The table below lists band gap, density, mean nearest-neighbour distance and lattice parameter c for 14 crystals of space group R-3c that contain oxygen. All values were calculated with SCAN in VASP 6.6.1.

```
crystal  band gap (eV)  density (g/cm³)  mean nearest-neighbour distance (Å)   c (Å)
In2O3            1.715              7.2                                2.129  14.577
Cs6Br4O          2.242              4.0                                3.164  17.458
LiNbO3           2.798              4.5                                1.965  13.780
MnCO3            2.863              3.8                                1.466  15.457
Ga2O3            3.400              6.4                                1.930  13.473
NaNO3            3.516              2.4                                1.476  15.963
LuYO3            3.641              7.5                                2.165  14.215
ZnCO3            4.352              4.5                                1.449  14.840
LaLuO3           4.477              8.2                                2.220  14.390
LaScO3           4.663              5.8                                2.145  13.864
ScBO3            4.852              3.4                                1.527  15.260
YAlO3            5.665              5.4                                1.956  12.609
MgCO3            5.757              3.1                                1.446  14.819
Al2O3            7.191              4.0                                1.852  12.962
```

Crystals with a higher density mostly have a larger mean nearest-neighbour distance as well. It is a tendency, not a strict rule. Against this, Ga2O3 has a higher density than Cs6Br4O (6.4 g/cm³ against 4.0 g/cm³). Its mean nearest-neighbour distance, 1.930 Å, is smaller than that of Cs6Br4O, 3.164 Å. For the 3 crystals that contain carbon, I get a mean density of 3.8 g/cm³. The remaining ones give 5.3 g/cm³.